Results for crystals that contain zinc: mean nearest-neighbour distance, effective electron mass and effective hole mass

The following table summarises the mean nearest-neighbour distance, effective electron mass and effective hole mass obtained so far for 12 crystals that contain zinc. Every value comes from a calculation with PBE, run in Quantum ESPRESSO 7.5.

| crystal | structure | mean nearest-neighbour distance (Å) | electron mass (mₑ) | hole mass (mₑ) |
|---|---|---|---|---|
| CaZnC2O6 | R-3 | 1.49 | 1.00 | 2.3 |
| ZnCO3 | R-3c | 1.47 | 0.66 | 1.8 |
| MgZn3O4 | P3m1 | 2.00 | 0.21 | 0.8 |
| Mg3Zn2CdS6 | P3m1 | 2.42 | 0.20 | 0.6 |
| CaZnCdS3 | P3m1 | 2.49 | 0.18 | 0.7 |
| MgZn4S5 | R3m | 2.36 | 0.18 | 0.5 |
| MgZn2CdS4 | P3m1 | 2.40 | 0.18 | 0.5 |
| MgZn3CdO5 | R3m | 2.01 | 0.15 | 0.6 |
| MgZnCd2O4 | P3m1 | 2.05 | 0.11 | 0.3 |
| Zn4Te3Se | R3m | 2.60 | 0.08 | 0.2 |
| Zn4CdTe5 | I-4m2 | 2.70 | 0.07 | 0.2 |
| ZnCdTe2 | P3m1 | 2.73 | 0.06 | 0.2 |

In most cases, the crystals whose effective hole mass is larger are those whose mean nearest-neighbour distance is smaller. Against this trend, CaZnCdS3 combines a larger effective hole mass than MgZnCd2O4 (0.7 mₑ versus 0.3 mₑ) with a mean nearest-neighbour distance that is larger (2.49 Å versus 2.05 Å). Likewise, Mg3Zn2CdS6 does not follow the pattern when set beside MgZn4S5. Its effective hole mass is larger (0.6 mₑ compared with 0.5 mₑ), while its mean nearest-neighbour distance is larger (2.42 Å compared with 2.36 Å). The mean nearest-neighbour distance ranges from 1.47 Å for ZnCO3 up to 2.73 Å for ZnCdTe2.